Calculated values only: formation energy and minimum direct gap of 11 crystals of three elements, obtained with VASP at the r2SCAN level. Mean atomic mass follows from the chemical formula alone and is given for comparison.

| crystal | formation energy (eV/atom) | mean atomic mass (u) | minimum direct gap (eV) |
|---|---|---|---|
| NaAg7O4 (R-3m) | -0.34 | 70.17 | 0.850 |
| NaBH4 (Cmcm) | -0.37 | 6.31 | 7.238 |
| MgHg2Te3 (P3m1) | -0.47 | 134.71 | 0.204 |
| AgGaS2 (P-4m2) | -0.61 | 60.43 | 1.117 |
| Zn2PbO4 (Cmmm) | -1.35 | 57.42 | 0.422 |
| W2TeO9 (P4/mmm) | -1.81 | 53.27 | 1.923 |
| GeSnO4 (Pnc2) | -1.82 | 42.56 | 2.167 |
| Na2Be2O3 (P2_1/c) | -2.36 | 16.00 | 5.196 |
| SrMg2O3 (Immm) | -2.96 | 30.70 | 4.087 |
| YNbO4 (I-4m2) | -3.38 | 40.97 | 2.828 |
| ZrTi3O8 (Pmmm) | -3.41 | 30.23 | 2.226 |

A larger minimum direct gap tends to come with a lower mean atomic mass in this set. NaAg7O4 and Zn2PbO4 go against this: NaAg7O4 has the larger minimum direct gap (0.850 eV against 0.422 eV), yet its mean atomic mass is higher, 70.17 u against 57.42 u.

Of all entries, NaBH4 has the largest minimum direct gap (7.238 eV) and MgHg2Te3 the smallest (0.204 eV). Averaged over the 3 crystals that contain sodium, the minimum direct gap is 4.428 eV, against 1.872 eV for the rest.